Minimum direct gap, effective electron mass, effective hole mass and volume per atom, calculated for crystals of three elements

Listed below are minimum direct gap, effective electron mass, effective hole mass and volume per atom of 6 crystals of three elements. All values were calculated with LDA using SIESTA.

```
crystal                    minimum direct gap (eV)  electron mass (mₑ)  hole mass (mₑ)  volume per atom (Å³)
TaAgO3 (R-3c)                                1.771               0.438             1.7                11.614
TaAgO3 (cubic perovskite)                    2.081               0.335             1.5                12.009
InAlN2 (R-3m)                                2.233               0.333             0.7                10.303
Zn5HgS6 (Pm)                                 1.480               0.144             0.4                19.947
Al5AsP4 (R3m)                                2.213               0.317             0.4                20.635
GaInS2 (R3m)                                 0.899               0.139             0.3                22.666
```

As a rule, though not in every case, the crystals with a larger volume per atom have a smaller effective hole mass. The tendency fails for TaAgO3 (R-3c) and InAlN2: volume per atom 11.614 Å³ against 10.303 Å³, effective hole mass 1.7 mₑ against 0.7 mₑ. The crystal with the larger volume per atom, TaAgO3 (R-3c), has the larger effective hole mass.